Using VASP, the surface energy, mean nearest-neighbour distance and work function were calculated at the PBEsol level for 17 films with (010) faces, and the values are summarised in the following table.

```
crystal        crystal structure    film  surface energy (J/m²)  mean nearest-neighbour distance (Å)  work function (eV)
BaN2(010)                   C2/c   6.5 Å                  0.621                               1.6867                 2.0
SrCaSi(010)                 Pnma   4.9 Å                  0.607                               2.9291                 2.2
ZrTi2N3(010)                Immm   6.5 Å                  1.460                               2.0876                 2.7
HfTiC(010)                  Cmmm  11.5 Å                  2.696                               2.1518                 3.5
Al3Ir(010)                  C2/m   8.7 Å                  1.689                               2.5749                 4.4
Ta2MoCN2(010)               Amm2   4.5 Å                  3.674                               1.9942                 4.4
CuAuSn2(010)                Imm2  15.7 Å                  1.185                               2.6310                 4.5
AgMo(010)                 P2_1/m  12.3 Å                  2.064                               2.5436                 4.6
NbW2Mo(010)                 Cmm2   4.5 Å                  3.102                               2.5725                 4.6
AgIrTe4(010)              P2_1/c  13.2 Å                  0.484                               2.6529                 4.6
PdSi(010)                   Pnma   5.2 Å                  1.549                               2.3858                 4.7
VNi2(010)                   Immm   3.5 Å                  3.225                               2.3805                 4.7
AgAu(010)                   Pmmn   6.1 Å                  1.143                               2.8384                 4.7
NaO2(010)                   Pnnm   8.3 Å                  0.357                               1.6634                 4.8
NiPdSi2(010)                Pmmn   6.6 Å                  1.550                               2.3456                 4.8
LiTaO3(010)                 Cmcm   7.5 Å                  3.134                               1.8566                 5.4
CuF2(010)                 P2_1/c   4.6 Å                  0.543                               1.9448                 7.3
```

At 3.674 J/m², the surface energy of Ta2MoCN2(010) is the highest in the set. The lowest value, 0.357 J/m², belongs to NaO2(010). Within this set, the surface energy does not vary with the mean nearest-neighbour distance in any systematic way. A similar mean nearest-neighbour distance does not imply a similar surface energy: Al3Ir(010) and NbW2Mo(010), at 2.5749 Å and 2.5725 Å, have surface energies of 1.689 J/m² and 3.102 J/m² respectively.